Crystals of space group P4/nmm: minimum direct gaps

Listed below are the minimum direct gaps of 8 crystals of space group P4/nmm. The numbers come from calculations with LAK as the method and VASP 6.6.1 as the code. All calculations start from structures that were relaxed earlier with PBEsol. Mean atomic masses were worked out from the formulas and do not depend on the method of calculation.

```json
[
  {"crystal": "BaClF", "mean atomic mass (u)": 63.9, "minimum direct gap (eV)": 6.0},
  {"crystal": "LuBrO", "mean atomic mass (u)": 90.3, "minimum direct gap (eV)": 5.1},
  {"crystal": "BaIF", "mean atomic mass (u)": 94.4, "minimum direct gap (eV)": 4.4},
  {"crystal": "MgPbO2", "mean atomic mass (u)": 65.9, "minimum direct gap (eV)": 2.3},
  {"crystal": "NaMgAs", "mean atomic mass (u)": 40.7, "minimum direct gap (eV)": 2.0},
  {"crystal": "LaCuSeO", "mean atomic mass (u)": 74.4, "minimum direct gap (eV)": 2.0},
  {"crystal": "NaZnP", "mean atomic mass (u)": 39.8, "minimum direct gap (eV)": 1.7},
  {"crystal": "RbTlO", "mean atomic mass (u)": 101.9, "minimum direct gap (eV)": 1.2}
]
```

In these data the mean atomic mass does not follow the minimum direct gap in any evident way. The largest minimum direct gap in this set belongs to BaClF (6.0 eV) and the smallest to RbTlO (1.2 eV).